A survey of density of states near the Fermi level and work function in films with (110) faces

Calculations with PBE in CP2K supplied the density of states near the Fermi level and work function for the 13 films with (110) faces listed here. Before these calculations, the structures were relaxed with a different method, PBEsol.

```
crystal,crystal structure,film,DOS within 0.2 eV of the Fermi level (states/eV per atom),work function (eV)
Ni5Pt2W3(110),–,"9 Å, Pt at the surface",1.0,4.98
TaReTe2S2(110),Imm2,5.1 Å,0.7,4.80
TiAlCoIr(110),–,"8 Å, Ti at the surface",0.8,4.67
Nb2WMo2(110),C2/m,4.2 Å,1.2,4.23
Ti3Co2NiSi3(110),Amm2,6.9 Å,0.8,4.20
ScCd(110),CsCl type,14.8 Å,1.3,3.84
HfCd(110),P4/nmm,4.3 Å,0.9,3.70
In(110),–,"10 Å, In at the surface",0.5,3.68
ZrHf4C5(110),C2/m,9.3 Å,0.2,3.64
HfC(110),rock salt,13.0 Å,0.3,3.55
Ti2CN(110),P4/mmm,8.5 Å,0.3,3.46
ZrN(110),rock salt,19.3 Å,0.4,2.70
ZrTi2N2O(110),I4mm,10.9 Å,0.4,2.41
```

There is a general tendency for the density of states near the Fermi level to be higher where the work function is larger. The tendency does not hold everywhere. For TaReTe2S2(110), the work function is 4.80 eV, above the 3.84 eV of ScCd(110), but the density of states near the Fermi level of TaReTe2S2(110), 0.7 states/eV per atom, is lower than that of ScCd(110), 1.3 states/eV per atom. Also at odds with the trend are ZrHf4C5(110) and ZrTi2N2O(110). The work function of ZrHf4C5(110), 3.64 eV, is larger than that of ZrTi2N2O(110), 2.41 eV, whereas the density of states near the Fermi level of ZrHf4C5(110), 0.2 states/eV per atom, is lower than the 0.4 states/eV per atom found for ZrTi2N2O(110). Those 3 crystals that contain nitrogen average 2.86 eV in work function, while the remaining ones average 4.13 eV.